Unnamed-code calculations with PBEsol provided the mean nearest-neighbour distance, bulk modulus and shear modulus of the 8 crystals of the NiAs type in the table.

```
crystal  mean nearest-neighbour distance (Å)  bulk modulus (GPa)  shear modulus (GPa)
InAu                                  2.8013                89.8                   12
AuSn                                  2.8157                90.1                   23
ThBi                                  3.2406                71.7                   26
PtAs                                  2.6131               161.2                   27
PtBi                                  2.8055               122.8                   34
PtSb                                  2.7500               141.7                   35
PtSn                                  2.7314               147.3                   48
AlP                                   2.5139               110.6                   50
```

Where the mean nearest-neighbour distance is larger, the bulk modulus is mostly lower. PtSb departs from this tendency: its mean nearest-neighbour distance is larger than that of AlP (2.7500 Å against 2.5139 Å), yet its bulk modulus is higher (141.7 GPa against 110.6 GPa). The series PtAs 2.6131 Å, PtSb 2.7500 Å, PtBi 2.8055 Å replaces one element by heavier members of its group, and the mean nearest-neighbour distance grows at each step. The largest and smallest values of the mean nearest-neighbour distance are those of ThBi (3.2406 Å) and AlP (2.5139 Å).